The following table gives the band gap and maximum atomic spin moment of 8 crystals of four elements, as calculated with PBEsol in GPAW. The mean atomic mass required no calculation of the crystal and was obtained from the formula alone.

\begin{tabular}{lrrrr}
\hline
crystal & structure & band gap (eV) & max. spin moment of an atom (μB) & mean atomic mass (u) \\
\hline
MnSbSe2I & C2/m & 0.28 & 4.15 & 92.31 \\
LaCeCo2Si2 & P4mm & 0.00 & 0.45 & 75.51 \\
RbMnCuS2 & I-4m2 & 1.21 & 3.61 & 53.61 \\
Sr2NiWO6 & Fm-3m & 0.91 & 1.61 & 51.38 \\
Al2Fe6Si3Sn & P3m1 & 0.00 & 1.45 & 49.33 \\
Cs2NaNiF6 & Fm-3m & 0.00 & 0.80 & 46.15 \\
Ca2HfRuO6 & C2/m & 0.00 & 1.39 & 45.57 \\
Mn2SiTeO7 & Cm & 1.02 & 3.59 & 34.32 \\
\hline
\end{tabular}

- The 3 crystals that contain manganese had a mean band gap of 0.84 eV, against 0.18 eV for the others.
- The maximum atomic spin moment and the band gap tended to rise together: where the maximum atomic spin moment was larger, the band gap was usually larger as well.
- This did not hold for MnSbSe2I and Mn2SiTeO7. The maximum atomic spin moment of MnSbSe2I, 4.15 μB, exceeded that of Mn2SiTeO7, 3.59 μB, but the band gap of MnSbSe2I was smaller, at 0.28 eV against 1.02 eV.

Band gaps calculated with PBEsol are usually smaller than measured ones.